We calculated the gap between filled and empty levels, maximum shift of a host atom and defect formation energy for 14 point defects in crystals that contain selenium with r2SCAN in VASP. The results are given in the table.

```
crystal      crystal structure                                                defect  gap between filled and empty levels (eV)  max. shift of a host atom (Å)  defect formation energy (eV)
Mg3Zn3SeS5                P3m1      Se-on-S antisite (site 5 of 5), cell of 36 atoms                                       2.5                            0.1                          0.24
Mg4CdSe5                   R3m            Se vacancy (site 1 of 5), cell of 29 atoms                                       2.1                            0.9                          3.91
NaGaSe2                 I4/mcm                          Se vacancy, cell of 31 atoms                                       1.6                            0.3                          2.81
ZnCd5Se3S3                P3m1      S-on-Se antisite (site 3 of 3), cell of 36 atoms                                       1.2                            0.1                         -0.16
ZnBeSe2                    R3m                      H interstitial, cell of 29 atoms                                       1.1                            0.1                          2.17
Be4TeSe3                 P-43m                     Be interstitial, cell of 33 atoms                                       1.0                            1.2                          4.04
Cd5HgSe3S3                P3m1             S vacancy (site 3 of 3), cell of 35 atoms                                       0.9                            0.8                          3.06
BaSe3                  P-42_1m                     Se interstitial, cell of 33 atoms                                       0.9                            0.6                          1.65
Pb2SeS                    R-3m                           S vacancy, cell of 27 atoms                                       0.5                            0.1                          2.46
Zn3Cd3Te5Se               P3m1     Cd-on-Te antisite (site 5 of 5), cell of 36 atoms                                       0.5                            0.9                          2.83
ZnCd3Te3Se                 R3m                   Te-on-Zn antisite, cell of 32 atoms                                       0.3                            0.4                          2.57
InCuSe2                  P-4m2                     He interstitial, cell of 33 atoms                                       0.1                            0.1                          0.64
Cd2TeSe                    R3m  Cd vacancy (next to 3 Se and 1 Te), cell of 27 atoms                                       0.0                            0.3                          3.23
SrGa2Se4                  Cccm                          Ga vacancy, cell of 27 atoms                                       0.0                            0.8                          4.20
```

In this set, the defect formation energy ranged from -0.16 eV for the S-on-Se antisite in ZnCd5Se3S3 to 4.20 eV for the Ga vacancy in SrGa2Se4. The table showed a tendency for the maximum shift of a host atom to be larger in crystals whose defect formation energy was higher. For the Se vacancy in NaGaSe2 compared with the Se interstitial in BaSe3, the tendency was reversed. The defect formation energy was 2.81 eV against 1.65 eV, while the maximum shift of a host atom was 0.3 Å against 0.6 Å, so the Se vacancy in NaGaSe2 had the higher defect formation energy and still the smaller maximum shift of a host atom. Taking only the 4 crystals that contain sulfur, we obtained a mean defect formation energy of 1.40 eV, compared with 2.81 eV for all others. Nearly equal defect formation energies did not mean similar maximum shifts of a host atom: the Se vacancy in NaGaSe2 and the Cd-on-Te antisite in Zn3Cd3Te5Se, at 2.81 eV and 2.83 eV, had maximum shifts of a host atom of 0.3 Å and 0.9 Å. The defects were neutral, and their energies were for atoms exchanged with the pure elements.